## Table of formation energy, mean nearest-neighbour distance and maximum zone-centre phonon frequency without LO shift for crystals of space group P3m1

This table gives formation energy, mean nearest-neighbour distance and maximum zone-centre phonon frequency without LO shift for 15 crystals of space group P3m1. None of these values are measured. They come from PET-MAD-S 1.6 calculations carried out in UPET 0.3.1.

| crystal | formation energy (eV/atom) | mean nearest-neighbour distance (Å) | max. phonon at Γ, no LO shift (cm⁻¹) |
|---|---|---|---|
| ZnBeS2 | -1.0919 | 2.165 | 580.22 |
| Ta2Nb2CN3 | -1.0273 | 2.222 | 661.89 |
| LuMgCuAs2 | -0.9227 | 2.580 | 309.23 |
| Ga3AlN4 | -0.9165 | 1.924 | 767.30 |
| Al3GaIn2N6 | -0.8808 | 1.936 | 819.84 |
| La2InAu2Ge | -0.8540 | 2.872 | 164.95 |
| AlGa3In2N6 | -0.5735 | 1.959 | 770.38 |
| HfSi5C6 | -0.2361 | 1.908 | 916.14 |
| In6PN5 | -0.0829 | 2.188 | 576.18 |
| In5BN6 | 0.0194 | 2.010 | 1214.33 |
| Si4GeSn | 0.1034 | 2.415 | 482.97 |
| InAg2Sn | 0.1147 | 2.980 | 152.17 |
| TaWGe | 0.2513 | 2.643 | 247.91 |
| InTlN2 | 0.3592 | 2.190 | 562.85 |
| GaAs3N4 | 0.4130 | 1.927 | 871.81 |

The maximum zone-centre phonon frequency without LO shift and the mean nearest-neighbour distance tend to move in opposite directions here: a higher maximum zone-centre phonon frequency without LO shift usually comes with a smaller mean nearest-neighbour distance. In5BN6 and Ga3AlN4 go against this trend. In5BN6 has the higher maximum zone-centre phonon frequency without LO shift of the two (1214.33 cm⁻¹ against 767.30 cm⁻¹), yet its mean nearest-neighbour distance (2.010 Å) is larger than that of Ga3AlN4 (1.924 Å). Ta2Nb2CN3 is a further exception. Its maximum zone-centre phonon frequency without LO shift is higher than that of In6PN5 (661.89 cm⁻¹ against 576.18 cm⁻¹), yet its mean nearest-neighbour distance is larger than that of In6PN5 (2.222 Å against 2.188 Å).